For 10 crystals of space group Cmc2_1, the volume per atom, bulk modulus and minimum optical phonon frequency were calculated with PET-MAD-S 1.6, using UPET 0.3.1, and are given below.

```
crystal     volume per atom (Å³)  bulk modulus (GPa)  min. optical phonon at Γ (cm⁻¹)
Si2As2O                   20.357                  34                            74.89
CsLaCdN2                  21.281                  58                            41.76
Si2P2O                    18.550                  38                           105.28
Mg2AsN3                   11.993                 135                           190.46
GeSn3C2                   19.471                  93                            59.39
SrZnF4                    13.665                  72                            63.81
Ag2SnTe2Se                31.667                  42                            21.53
WAs2                      17.201                 150                           126.67
Ag2SnSeS2                 25.610                  46                            17.90
Li2S3                     18.947                  26                            64.12
```

The highest minimum optical phonon frequency in the table, 190.46 cm⁻¹, was found for Mg2AsN3. The lowest, 17.90 cm⁻¹, was found for Ag2SnSeS2. Where the volume per atom was larger, the minimum optical phonon frequency was usually lower. Si2As2O and SrZnF4 went against this. With a volume per atom of 20.357 Å³, Si2As2O exceeded SrZnF4, at 13.665 Å³, yet the minimum optical phonon frequency of Si2As2O was 74.89 cm⁻¹ and thus higher than the 63.81 cm⁻¹ of SrZnF4. A mean minimum optical phonon frequency of 130.67 cm⁻¹ was found for the 3 crystals that contain arsenic, compared with 53.40 cm⁻¹ for the remaining ones.